Calculated maximum zone-centre phonon frequency without LO shift and Fermi velocity for 8 crystals of two elements follow. Method: SCAN, program: GPAW.

| crystal | structure | max. phonon at Γ, no LO shift (cm⁻¹) | mean Fermi velocity (×10⁵ m/s) |
|---|---|---|---|
| TaRu | CsCl type | 130.31 | 3.5 |
| YAu | CsCl type | 109.02 | 7.3 |
| ZnAu | CsCl type | 136.04 | 15.4 |
| RuSi2 | fluorite | 273.04 | 6.0 |
| NiHg | CsCl type | 177.11 | 5.8 |
| NbC | rock salt | 507.16 | 8.5 |
| TaGe | zinc blende | 249.74 | 4.4 |
| GaNi | CsCl type | 214.05 | 7.1 |

Within these crystals, maximum zone-centre phonon frequency without LO shift says little about Fermi velocity. The highest Fermi velocity in the table belongs to ZnAu (15.4 ×10⁵ m/s), the lowest to TaRu (3.5 ×10⁵ m/s).